Using UPET 0.3.1, we computed the formation energy and transverse speed of sound of 12 crystals of space group Imm2 that contain selenium at the PET-MAD-S 1.6 level. The results are listed in the table.

<table>
<tr><th>crystal</th><th>formation energy (eV/atom)</th><th>transverse speed of sound (km/s)</th></tr>
<tr><td>Mg4CdSe4S</td><td>-1.3585</td><td>2.232</td></tr>
<tr><td>Mg3Te2Se</td><td>-1.2014</td><td>2.023</td></tr>
<tr><td>MgBe4Se4S</td><td>-1.0589</td><td>3.421</td></tr>
<tr><td>Zn2BeSeS2</td><td>-1.0268</td><td>3.162</td></tr>
<tr><td>BeCd2SeS2</td><td>-0.8943</td><td>2.328</td></tr>
<tr><td>Be4HgSe4S</td><td>-0.7921</td><td>2.858</td></tr>
<tr><td>Zn3Cd2TeSe4</td><td>-0.7583</td><td>1.997</td></tr>
<tr><td>Zn3Hg2SeS4</td><td>-0.6692</td><td>1.908</td></tr>
<tr><td>Cd2HgSeS2</td><td>-0.6163</td><td>1.558</td></tr>
<tr><td>Mg2Hg3Te4Se</td><td>-0.5649</td><td>1.424</td></tr>
<tr><td>Zn2Hg3Te4Se</td><td>-0.3697</td><td>1.559</td></tr>
<tr><td>ZnHg2Te2Se</td><td>-0.3654</td><td>1.533</td></tr>
</table>

Among the crystals considered, ZnHg2Te2Se has the highest formation energy (-0.3654 eV/atom), whereas Mg4CdSe4S has the lowest formation energy (-1.3585 eV/atom). A higher transverse speed of sound is, for most of the crystals, accompanied by a lower formation energy. For Zn2BeSeS2 and Mg4CdSe4S the trend is reversed: Zn2BeSeS2 has the higher transverse speed of sound of the two (3.162 km/s against 2.232 km/s), while its formation energy is higher (-1.0268 eV/atom against -1.3585 eV/atom).